Elastic constant C33, density, Poisson's ratio and transverse speed of sound of crystals that contain hafnium

The table gives the elastic constant C33, density, Poisson's ratio and transverse speed of sound calculated for 13 crystals that contain hafnium. The calculations were performed with UPET 0.3.1 at the PET-OMat-S level.

| crystal | structure | C33 (GPa) | density (g/cm³) | Poisson's ratio | transverse speed of sound (km/s) |
|---|---|---|---|---|---|
| Hf2MnZnO6 | R3 | 183.04 | 7.81 | 0.361 | 2.4 |
| Hf5GeN8 | R-3m | 313.29 | 9.91 | 0.345 | 2.7 |
| ZrHfGe2O8 | P422 | 440.54 | 7.15 | 0.344 | 3.3 |
| Hf3Ga3Mo2 | P6_3/mcm | 279.40 | 11.01 | 0.287 | 2.5 |
| Hf5Se4 | I4/m | 157.50 | 10.46 | 0.275 | 2.1 |
| ZrHf3N4 | I4/mmm | 513.34 | 12.04 | 0.272 | 3.3 |
| ZrHf3N4 | R-3m | 382.18 | 12.03 | 0.270 | 3.3 |
| Hf3Fe8W | P3m1 | 252.62 | 12.02 | 0.269 | 2.4 |
| HfV4N5 | I4/m | 650.86 | 7.85 | 0.260 | 4.3 |
| BaSrHf2O6 | P4/mmm | 321.71 | 7.76 | 0.245 | 3.6 |
| HfTaNb2C4 | R3m | 463.54 | 10.60 | 0.242 | 4.0 |
| HfTi2C2N | P-3m1 | 458.28 | 8.01 | 0.220 | 4.6 |
| HfSe | NiAs type | 256.10 | 11.06 | 0.215 | 2.9 |

Among the crystals considered, HfV4N5 has the highest elastic constant C33, at 650.86 GPa, while the lowest elastic constant C33, 157.50 GPa, is obtained for Hf5Se4. In most cases, the transverse speed of sound is higher where the elastic constant C33 is higher. A deviation is observed for ZrHfGe2O8 compared with BaSrHf2O6. Its elastic constant C33 is higher (440.54 GPa against 321.71 GPa), but its transverse speed of sound (3.3 km/s) is lower than that of BaSrHf2O6 (3.6 km/s). Likewise, ZrHf3N4 (I4/mmm) has a higher elastic constant C33 than HfTi2C2N (513.34 GPa and 458.28 GPa, respectively), yet the transverse speed of sound of ZrHf3N4 (I4/mmm) is lower (3.3 km/s compared with 4.6 km/s). The 5 crystals that contain nitrogen have a mean elastic constant C33 of 463.59 GPa, compared with 294.31 GPa for the others. These calculations do not reveal whether each of the crystals can be produced. Several of them have so far been described only on paper.